The numbers below are calculated, not measured: formation energy and mean nearest-neighbour distance for 11 crystals that contain germanium, obtained with PET-OMAD-S in UPET. Only the mean atomic mass is not a result of the calculations, since it is just the formula weight divided by the number of atoms.

| crystal | structure | mean atomic mass (u) | formation energy (eV/atom) | mean nearest-neighbour distance (Å) |
|---|---|---|---|---|
| SiGe4SnPb2 | I-4 | 106.46 | 0.166 | 2.53 |
| Sc2GeTe4 | I-4m2 | 96.13 | −0.818 | 2.88 |
| HfTiGe2 | Pmma | 92.90 | −0.527 | 2.68 |
| Sc2GeTe2Se2 | P1 | 82.24 | −0.966 | 2.69 |
| NbV2WGe8 | Pmmm | 79.97 | −0.201 | 2.65 |
| Ti3Mo3Ge5 | Cm | 72.24 | −0.039 | 2.45 |
| Ge3SnS4 | Cm | 58.10 | −0.340 | 2.43 |
| Ti3VSi2Ge2 | Pmmm | 49.50 | −0.483 | 2.56 |
| Sc2GeS4 | Cmme | 41.54 | −1.418 | 2.55 |
| Si3GeSnC3 | Pmm2 | 38.95 | 0.146 | 2.02 |
| Si2GeC3 | Imm2 | 27.47 | 0.456 | 1.83 |

As a rough rule, crystals with a higher formation energy here tend to have a smaller mean nearest-neighbour distance, though not in every case. HfTiGe2 and Sc2GeS4 go against the trend. The formation energy is higher for HfTiGe2 (−0.527 eV/atom versus −1.418 eV/atom), but the mean nearest-neighbour distance of HfTiGe2 (2.68 Å) is larger than that of Sc2GeS4 (2.55 Å). The highest formation energy in the table belongs to Si2GeC3 (0.456 eV/atom). The lowest belongs to Sc2GeS4 (−1.418 eV/atom).

Whether every one of these crystals can be made is a separate question that these calculations do not answer. Some exist only on paper.